Calculated density and mean nearest-neighbour distance for crystals of three elements

Values of density and mean nearest-neighbour distance for 13 crystals of three elements. They were calculated in MACE 0.3.16 with MACE-MPA-0.

```
crystal   structure  density (g/cm³)  mean nearest-neighbour distance (Å)
Ti2CO6         C222            2.475                               1.5748
Na3InO2        Pmmm            3.354                               2.2748
NaYO2          R-3m            4.186                               2.3699
BaPSe3       P2_1/c            4.402                               2.4440
MnAl2Te4      I-42m            4.542                               2.6814
VMnP2        Pmn2_1            5.501                               2.3393
Zr3SiO8        R-3m            5.621                               2.0704
In2AsN          R3m            5.920                               2.3490
AlIn5N6          Cm            6.287                               2.0867
Zr3TiN2        Amm2            6.347                               2.1843
Ba2PdO3        Immm            6.535                               2.2803
Zr3NbN4      P4/mmm            7.338                               2.2538
LaRh3B2      P6/mmm            9.321                               2.3690
```

No clear trend connects mean nearest-neighbour distance with density for these crystals. For mean nearest-neighbour distance, the top value is 2.6814 Å, for MnAl2Te4. The bottom value is 1.5748 Å, for Ti2CO6. The mean nearest-neighbour distance is almost equal for In2AsN (2.3490 Å) and LaRh3B2 (2.3690 Å). The density is not: 5.920 g/cm³ against 9.321 g/cm³.